**Results for crystals that contain silicon: formation energy, density and mean nearest-neighbour distance**

We start with 13 crystals that contain silicon. Their formation energy, density and mean nearest-neighbour distance were calculated with r2SCAN in VASP 6.6.1, and the table shows the results. The mean atomic mass in the table is not a calculated result. It follows directly from the chemical formula.

| crystal | structure | formation energy (eV/atom) | density (g/cm³) | mean atomic mass (u) | mean nearest-neighbour distance (Å) |
|---|---|---|---|---|---|
| Hf2TiNbSi8 | Pmm2 | -0.50 | 6.5 | 60.20 | 2.529 |
| Na2SrSiS4 | P-42_1m | -1.41 | 2.2 | 36.24 | 2.387 |
| W3Si4Ge2 | Cm | -0.14 | 10.7 | 89.90 | 2.603 |
| HgSiSbAs | I2_12_12_1 | 0.06 | 6.5 | 106.34 | 2.525 |
| Ca3SiSe | P3m1 | -0.95 | 2.6 | 45.46 | 2.966 |
| CdSiPb | P6_3/mmc | 0.47 | 8.1 | 115.90 | 2.964 |
| Zr2TiVSi4 | Pmm2 | -0.52 | 5.0 | 49.20 | 2.569 |
| ZrTiTaNiSi4 | Pm | -0.51 | 6.6 | 61.38 | 2.408 |
| Hf2Ti5NbSi8 | Pmm2 | -0.48 | 6.1 | 57.12 | 2.595 |
| V2Mo8Si3Ge3 | C2 | -0.33 | 8.5 | 73.23 | 2.524 |
| MgGa2SiAs4 | Aem2 | -0.40 | 4.4 | 61.44 | 2.407 |
| Si5GeSn2 | Amm2 | 0.10 | 3.9 | 56.31 | 2.425 |
| Zn3SiO | Imma | -0.26 | 5.5 | 48.04 | 2.234 |

A higher formation energy and a higher mean atomic mass tend to go together in these crystals, even if not every crystal fits the pattern. Not every pair follows this pattern. Compare Zn3SiO and ZrTiTaNiSi4: Zn3SiO has the higher formation energy, -0.26 eV/atom to -0.51 eV/atom, and still its mean atomic mass, 48.04 u, is lower than the 61.38 u of ZrTiTaNiSi4. The formation energy ranges from -1.41 eV/atom for Na2SrSiS4 up to 0.47 eV/atom for CdSiPb.